The table below lists the lattice parameter a, formation energy and longitudinal speed of sound of 12 crystals of space group I-4m2 that contain arsenic. All values were calculated with PET-OMAD-S+D3(BJ) in UPET 0.3.1.

```
crystal      a (Å)  formation energy (eV/atom)  longitudinal speed of sound (km/s)
Al2BSb2As    3.945                      0.1045                               5.029
Al2BSbAs2    3.804                      0.1001                               5.312
B5SbAs2P2    3.335                     -0.0629                               7.632
Al2InSb2As   4.265                     -0.0848                               4.241
In5SbAs2P2   4.252                     -0.0925                               4.088
Ga4InSb3As2  4.188                     -0.0944                               3.962
Al2GaSb2As   4.183                     -0.1282                               4.594
Al2InSbAs2   4.175                     -0.1558                               4.599
Al2GaSbAs2   4.076                     -0.1941                               4.852
AlGa2As2N    3.693                     -0.1976                               5.447
Al5SbAs2P2   3.974                     -0.3298                               5.889
Al5As2P3     3.893                     -0.4460                               6.647
```

A tendency was apparent for the longitudinal speed of sound to be lower in crystals whose lattice parameter a was larger. An exception to this tendency was Al2InSb2As: its lattice parameter a was larger than that of Ga4InSb3As2 (4.265 Å against 4.188 Å), yet its longitudinal speed of sound was higher (4.241 km/s against 3.962 km/s). For the rest of the table the mean longitudinal speed of sound was 5.675 km/s, whereas for the 4 crystals that contain indium it was 4.223 km/s.